This table reports calculated maximum atomic spin moments for 15 crystals of space group P-3m1. The calculations were made with r2SCAN in VASP 6.6.1. I took the structures from an earlier relaxation with PBE+U. The column of mean atomic masses is derived from the formulas alone.

| crystal | mean atomic mass (u) | max. spin moment of an atom (μB) |
|---|---|---|
| Rb3ScV2O8 | 37.95 | 0.0 |
| V2Tl3BiO8 | 75.14 | 0.0 |
| VInTlO4 | 62.02 | 0.0 |
| BaV2Ge2O8 | 39.42 | 1.8 |
| Na2Tl2Fe2O7 | 52.19 | 2.5 |
| Ba3Nb2CrO9 | 52.92 | 2.6 |
| Sr5V3Cr2O15 | 37.40 | 2.7 |
| MgCo3Ge2O8 | 33.88 | 2.7 |
| Ba3Sr2Cr5O14 | 44.63 | 2.7 |
| Ti2CrAg6F18 | 42.11 | 2.8 |
| Rb2Cr2Al2O7 | 33.91 | 2.8 |
| CoCu2F6 | 33.33 | 2.9 |
| Cs2FeCuF6 | 49.92 | 4.2 |
| CrFe2F9 | 27.89 | 4.3 |
| Ca3Nb2MnO9 | 33.66 | 4.4 |

Taking the 5 crystals that contain vanadium as a group, I obtain a mean maximum atomic spin moment of 0.9 μB, against 3.2 μB for all other entries. As a tendency, the maximum atomic spin moment and the mean atomic mass run in opposite directions: the crystals whose maximum atomic spin moment is larger mostly have a mean atomic mass that is lower. Cs2FeCuF6 does not fit this tendency: its maximum atomic spin moment is larger than that of Sr5V3Cr2O15 (4.2 μB against 2.7 μB), yet its mean atomic mass is higher (49.92 u against 37.40 u).